We list 15 crystals of space group C2/c that contain oxygen in the table below. Each row shows the band gap and maximum zone-centre phonon frequency without LO shift of one crystal. These values were computed with r2SCAN in the unnamed code.

| crystal | band gap (eV) | max. phonon at Γ, no LO shift (cm⁻¹) |
|---|---|---|
| VAg3O4 | 1.16 | 817.7 |
| LaBiO4 | 1.45 | 625.2 |
| NaBiO2 | 1.54 | 494.8 |
| BiO2 | 1.64 | 656.4 |
| Ca2In2O5 | 1.67 | 763.3 |
| AgBiO2 | 1.72 | 417.6 |
| KAgSiO3 | 2.06 | 983.4 |
| AsO2 | 2.61 | 819.5 |
| SbO2 | 2.82 | 801.1 |
| Ge2SnO6 | 3.06 | 983.8 |
| Ta2O5 | 3.67 | 958.6 |
| ScTaO4 | 4.27 | 821.8 |
| LuTaO4 | 4.62 | 824.2 |
| LaTaO4 | 4.63 | 803.0 |
| CaZnSi2O6 | 4.98 | 1050.9 |

Among these crystals, the band gap is largest for CaZnSi2O6 (4.98 eV). It is smallest for VAg3O4 (1.16 eV). As a rule, a higher maximum zone-centre phonon frequency without LO shift goes with a larger band gap in this table. KAgSiO3 and LaTaO4 go against this tendency. The maximum zone-centre phonon frequency without LO shift of KAgSiO3 is higher, at 983.4 cm⁻¹ against 803.0 cm⁻¹. Yet its band gap is smaller, at 2.06 eV against 4.63 eV. Of the crystals in the table, 4 contain tantalum. For these, the band gap averages 4.30 eV. For the rest, it averages 2.25 eV.